### Band gap and effective electron mass of sheets that contain indium

SIESTA was used to calculate the band gap and effective electron mass of 9 sheets that contain indium with LDA, and the results were entered in the table. The geometries used here came from an earlier relaxation with r2SCAN+D3(BJ).

| crystal | form | band gap (eV) | electron mass (mₑ) |
|---|---|---|---|
| InTe | 2 layers | 0.9 | 0.120 |
| GaIn3Te4 | 2 layers | 0.8 | 0.124 |
| In2TeSe | 2 layers | 0.9 | 0.131 |
| Ga3InSe4 | 2 layers | 1.2 | 0.133 |
| GaInSe2 | 2 layers | 1.0 | 0.139 |
| Ga3In3Te2Se4 | single layer | 1.3 | 0.153 |
| In2Se3 | single layer | 1.2 | 0.188 |
| In2SeS | single layer | 1.6 | 0.194 |
| InSe | 4 layers | 1.3 | 0.292 |

A larger effective electron mass mostly went together with a larger band gap. Compared with InTe, GaIn3Te4 had a larger effective electron mass, 0.124 mₑ against 0.120 mₑ, but a smaller band gap, 0.8 eV against 0.9 eV, contrary to the tendency.